Computed outward shift of the neighbours and maximum shift of a host atom of point defects in crystals that contain tellurium

We compute the outward shift of the neighbours and maximum shift of a host atom of 17 point defects in crystals that contain tellurium with PBE+D3(BJ), using the unnamed code, and collect the results in the table.

```json
[
  {"crystal": "BiSb3Te5Se", "crystal structure": "R3m", "defect": "Te-on-Sb antisite (site 1 of 3), cell of 30 atoms", "mean outward shift of neighbours (Å)": 0.03, "max. shift of a host atom (Å)": 0.2},
  {"crystal": "Te6Br2O11", "crystal structure": "Cmcm", "defect": "O vacancy (site 1 of 4), cell of 37 atoms", "mean outward shift of neighbours (Å)": -0.15, "max. shift of a host atom (Å)": 0.2},
  {"crystal": "Pt2TeSe2S", "crystal structure": "P3m1", "defect": "S-on-Se antisite (site 1 of 2), cell of 24 atoms", "mean outward shift of neighbours (Å)": -0.03, "max. shift of a host atom (Å)": 0.1},
  {"crystal": "Al2TeSe", "crystal structure": "R3m", "defect": "Al vacancy (next to 1 Al and 3 Te), cell of 51 atoms", "mean outward shift of neighbours (Å)": -0.69, "max. shift of a host atom (Å)": 1.2},
  {"crystal": "Bi2Sb4Te9", "crystal structure": "Cm", "defect": "Bi vacancy (site 2 of 2), cell of 29 atoms", "mean outward shift of neighbours (Å)": -0.01, "max. shift of a host atom (Å)": 0.5},
  {"crystal": "InBi4SbTe9", "crystal structure": "P1", "defect": "Bi vacancy (site 4 of 4), cell of 29 atoms", "mean outward shift of neighbours (Å)": -0.03, "max. shift of a host atom (Å)": 0.5},
  {"crystal": "ZrTeSe", "crystal structure": "P3m1", "defect": "Se-on-Zr antisite, cell of 27 atoms", "mean outward shift of neighbours (Å)": 0.06, "max. shift of a host atom (Å)": 0.2},
  {"crystal": "NbWTeSe3", "crystal structure": "P3m1", "defect": "Te vacancy, cell of 23 atoms", "mean outward shift of neighbours (Å)": 0.15, "max. shift of a host atom (Å)": 0.3},
  {"crystal": "BiSb3Te4S2", "crystal structure": "R3m", "defect": "Te vacancy (site 3 of 4), cell of 29 atoms", "mean outward shift of neighbours (Å)": -0.18, "max. shift of a host atom (Å)": 0.5},
  {"crystal": "Mo4Te3S5", "crystal structure": "P3m1", "defect": "Te vacancy (site 1 of 3), cell of 35 atoms", "mean outward shift of neighbours (Å)": -0.03, "max. shift of a host atom (Å)": 0.0},
  {"crystal": "WMoTe4", "crystal structure": "P2_1/m", "defect": "W vacancy, cell of 23 atoms", "mean outward shift of neighbours (Å)": 0.00, "max. shift of a host atom (Å)": 0.4},
  {"crystal": "In3TeSeS", "crystal structure": "Cm", "defect": "Te-on-S antisite (site 1 of 2), cell of 36 atoms", "mean outward shift of neighbours (Å)": 0.10, "max. shift of a host atom (Å)": 0.1},
  {"crystal": "NbWTe2Se2", "crystal structure": "P3m1", "defect": "Nb vacancy, cell of 23 atoms", "mean outward shift of neighbours (Å)": -0.01, "max. shift of a host atom (Å)": 0.2},
  {"crystal": "Ga2In2TeSe3", "crystal structure": "R3m", "defect": "Te-on-Se antisite (site 3 of 3), cell of 32 atoms", "mean outward shift of neighbours (Å)": 0.07, "max. shift of a host atom (Å)": 0.1},
  {"crystal": "BiSb3Te6", "crystal structure": "Cm", "defect": "Te-on-Sb antisite (site 1 of 3), cell of 30 atoms", "mean outward shift of neighbours (Å)": 0.04, "max. shift of a host atom (Å)": 0.2},
  {"crystal": "Pd2Te2SeS", "crystal structure": "P3m1", "defect": "Se-on-Pd antisite (next to 6 Te), cell of 36 atoms", "mean outward shift of neighbours (Å)": 0.15, "max. shift of a host atom (Å)": 0.2},
  {"crystal": "BiSb5Te9", "crystal structure": "Cm", "defect": "Sb-on-Te antisite (site 9 of 9), cell of 30 atoms", "mean outward shift of neighbours (Å)": -0.07, "max. shift of a host atom (Å)": 0.1}
]
```

We find no clear link between the outward shift of the neighbours and the maximum shift of a host atom in this set.